## Vanadium-doped crystals that contain cobalt: calculated change in volume per atom and distance to the site's neighbours

For 9 vanadium-doped crystals that contain cobalt, the change in volume per atom and distance to the site's neighbours were calculated with PET-OMat-S in UPET. The results are given in the following table.

```
crystal   crystal structure                     defect  change in volume (%)  mean distance to neighbours (Å)
LiMnCoO4               Imma  V-doped, cell of 28 atoms                 0.680                            1.959
CoMoSi         half-Heusler  V-doped, cell of 24 atoms                −0.941                            2.368
FeCo              CsCl type  V-doped, cell of 32 atoms                 0.403                            2.473
Mn2CoNi9             P4/mmm  V-doped, cell of 48 atoms                −0.079                            2.500
Co                      hcp  V-doped, cell of 36 atoms                 0.250                            2.501
TaAlCo2             Heusler  V-doped, cell of 32 atoms                −1.017                            2.532
TiNbCo4               F-43m  V-doped, cell of 24 atoms                −1.041                            2.759
TaCo2           cubic Laves  V-doped, cell of 24 atoms                −1.033                            2.778
ZrCo2Si2             I4/mmm  V-doped, cell of 25 atoms                −1.488                            2.953
```

The data indicate that distance to the site's neighbours and change in volume per atom tend to move in opposite directions. A larger distance to the site's neighbours is mostly accompanied by a smaller change in volume per atom. One exception is V-doped Co, compared with V-doped CoMoSi. Although the distance to the site's neighbours of V-doped Co is larger (2.501 Å against 2.368 Å), its change in volume per atom (0.250 %) is larger than that of V-doped CoMoSi (−0.941 %). Of the crystals in the table, V-doped LiMnCoO4 has the largest change in volume per atom, at 0.680 %, and V-doped ZrCo2Si2 has the smallest, at −1.488 %.